For 7 crystals that contain oxygen, the band gap and effective electron mass were calculated with LDA, using GPAW, and are collected in the table below. All crystal structures had first been relaxed with PBE, and the calculations start from these. Band gaps calculated with LDA are usually smaller than measured ones.

```
crystal    structure  band gap (eV)  electron mass (mₑ)
Zr2GeO6           C2          4.274                 0.7
SiGeO4          P2_1          3.873                 0.6
BaSrHf2O6     P4/nbm          3.663                 0.5
Si3GeO8         P2/m          3.244                 0.5
GeO2          P6_322          3.040                 0.5
Mg2ZnO3        P-3m1          2.859                 0.3
ZrGeO4         P-4m2          0.765                 0.3
```

The band gap ranges from 0.765 eV for ZrGeO4 to 4.274 eV for Zr2GeO6. The band gap mostly follows the effective electron mass: crystals with a larger effective electron mass generally show a larger band gap.